For 11 crystals that contain oxygen we computed the volume per atom and Poisson's ratio with MACE-MPA-0 in MACE 0.3.16, and the results are collected in the table. The mean atomic mass is included for reference and is simply worked out from the formula of each crystal.

| crystal | volume per atom (Å³) | Poisson's ratio | mean atomic mass (u) |
|---|---|---|---|
| Sc2BiBrO4 (P4/mmm) | 18.610 | 0.357 | 55 |
| KBaNbPbO6 (F-43m) | 14.976 | 0.258 | 57 |
| KLaHf2O6 (Fm-3m) | 14.018 | 0.266 | 63 |
| Sr2TiNbO6 (Fm-3m) | 12.954 | 0.276 | 41 |
| MgCd4O5 (R-3m) | 12.797 | 0.329 | 55 |
| La2AlRuO6 (P4/mmm) | 11.894 | 0.356 | 50 |
| Ir3SnO8 (Immm) | 11.526 | 0.339 | 69 |
| NaLiCu2O4 (P-1) | 11.080 | 0.277 | 28 |
| CaLaAl2O6 (Fm-3m) | 10.906 | 0.318 | 33 |
| InPO4 (Cmmm) | 10.296 | 0.274 | 35 |
| HfSiGe2O8 (P-1) | 9.911 | 0.253 | 40 |

Among these crystals, HfSiGe2O8 has the lowest Poisson's ratio, 0.253, while Sc2BiBrO4 has the highest Poisson's ratio, 0.357. The volume per atom does not follow the Poisson's ratio in any clear way across these crystals. The Poisson's ratio of Sc2BiBrO4 (0.357) is very close to that of La2AlRuO6 (0.356), while the volume per atom is clearly different: 18.610 Å³ for Sc2BiBrO4 and 11.894 Å³ for La2AlRuO6.